Computed ionisation energy, band gap, surface energy and electron affinity of films with (100) faces

The ionisation energy, band gap, surface energy and electron affinity of 7 films with (100) faces were determined by PBE calculations in VASP 6.6.1 and are presented below.

| crystal | crystal structure | film | ionisation energy (eV) | band gap (eV) | surface energy (J/m²) | electron affinity (eV) |
|---|---|---|---|---|---|---|
| B3AsN2(100) | Imm2 | 5.7 Å | 5.808 | 2.6 | −0.762 | 3.2 |
| Ge4Se5S3(100) | C2 | 15.3 Å | 5.745 | 1.4 | 0.278 | 4.3 |
| AlGaO3(100) | C2/m | 5.2 Å | 6.709 | 2.3 | 0.574 | 4.4 |
| MgPbO2(100) | P4/nmm | 8.0 Å | 4.417 | 0.4 | 0.728 | 4.0 |
| AlGa2P3(100) | Imm2 | 11.7 Å | 5.463 | 1.2 | 0.800 | 4.2 |
| MgTaNbO6(100) | P4_2nm | 4.8 Å | 7.996 | 3.1 | 0.836 | 4.9 |
| Si3GeC2(100) | Imm2 | 9.7 Å | 5.235 | 0.5 | 1.275 | 4.7 |

Crystals with a higher surface energy tend to have a larger electron affinity. A counterexample is given by MgPbO2(100) and Ge4Se5S3(100). With a surface energy of 0.728 J/m², MgPbO2(100) exceeds Ge4Se5S3(100) (0.278 J/m²) in this respect, but its electron affinity, 4.0 eV, is smaller than the 4.3 eV found for Ge4Se5S3(100). The largest electron affinity in the table, 4.9 eV, belongs to MgTaNbO6(100), and the smallest, 3.2 eV, to B3AsN2(100).